### Density, maximum zone-centre phonon frequency without LO shift and Poisson's ratio for a set of crystals of two elements

Each row of the table below is one of 15 crystals of two elements. The columns give the density, maximum zone-centre phonon frequency without LO shift and Poisson's ratio, which we calculated with MACE-MPA-0 in MACE.

```
crystal,density (g/cm³),"max. phonon at Γ, no LO shift (cm⁻¹)",Poisson's ratio
Hf8O13 (R-3),9.0,598,0.40
TaC (rock salt),14.4,448,0.27
Nb2S5 (I4/mmm),2.3,442,0.39
Si11Ge (Cm),2.5,413,0.24
ZrC (rock salt),6.5,359,0.22
Al3Co (P4/mmm),4.1,276,0.38
Ti2Mo5 (C2/m),8.6,273,0.35
Co3Pd (Cmmm),9.6,242,0.27
Ni5Pd2 (Immm),9.8,235,0.32
La2P (I4/mmm),6.4,222,0.27
FePt3 (Cu3Au type),17.8,184,0.32
LaGe3 (Cu3Au type),6.7,171,0.30
HfMn (CsCl type),12.1,168,0.25
ZnAg (CsCl type),8.9,141,0.39
MoPb2 (P6_422),12.5,130,0.31
```

We looked for a trend between the maximum zone-centre phonon frequency without LO shift and the Poisson's ratio and did not find one in this table.